## Crystals of space group P3m1 and their minimum optical phonon frequency, volume per atom and maximum zone-centre phonon frequency without LO shift

Below are 6 crystals of space group P3m1. Their minimum optical phonon frequency, volume per atom and maximum zone-centre phonon frequency without LO shift were calculated with PBE+D3. The program was VASP 6.6.1. The column with the mean atomic mass needs no calculation. The formula determines it.

| crystal | min. optical phonon at Γ (cm⁻¹) | volume per atom (Å³) | max. phonon at Γ, no LO shift (cm⁻¹) | mean atomic mass (u) |
|---|---|---|---|---|
| Cd2TeSe | 29 | 31.649 | 176.0 | 107.85 |
| Zn2PCl | 50 | 22.322 | 351.6 | 49.30 |
| CaLiGaAs2 | 80 | 21.090 | 372.0 | 53.32 |
| ZnCdO2 | 65 | 14.442 | 518.5 | 52.45 |
| Al2PN | 148 | 14.982 | 643.6 | 24.74 |
| MgGeN2 | 153 | 12.086 | 804.0 | 31.24 |

As a rule, a higher maximum zone-centre phonon frequency without LO shift goes with a smaller volume per atom in this table. Not every pair follows the trend. For Al2PN, the maximum zone-centre phonon frequency without LO shift is 643.6 cm⁻¹ and the volume per atom is 14.982 Å³. For ZnCdO2, they are 518.5 cm⁻¹ and 14.442 Å³. So Al2PN has the higher maximum zone-centre phonon frequency without LO shift but the larger volume per atom.